### Computed maximum instantaneous d-shell moments of selected crystals that contain niobium

Calculations with PBEsol+DMFT in w2dynamics provide the maximum instantaneous d-shell moments of the 6 crystals that contain niobium compiled below. Geometries were taken from a prior relaxation with r2SCAN. The DMFT results are for the paramagnetic state at 600 K. Mean atomic masses were determined from the formulas and are not computed results.

```
crystal  structure  mean atomic mass (u)  max. instantaneous moment of a d shell (μB)
NbN      NiAs type                    53                                         1.59
Hf3NbN4       Pmmm                    86                                         1.61
ZrNbC2        R-3m                    52                                         1.65
TiNbC2        R-3m                    41                                         1.65
Nb2S5         C2/m                    49                                         1.66
NbAl3       I4/mmm                    43                                         1.70
```

The smallest maximum instantaneous d-shell moment in the table is that of NbN (1.59 μB), and the largest maximum instantaneous d-shell moment is that of NbAl3 (1.70 μB). The data show a tendency for the maximum instantaneous d-shell moment to be smaller in crystals whose mean atomic mass is higher. The tendency does not hold for Nb2S5 relative to TiNbC2: with 49 u against 41 u, Nb2S5 has the higher mean atomic mass, but its maximum instantaneous d-shell moment of 1.66 μB is larger than that of TiNbC2, 1.65 μB.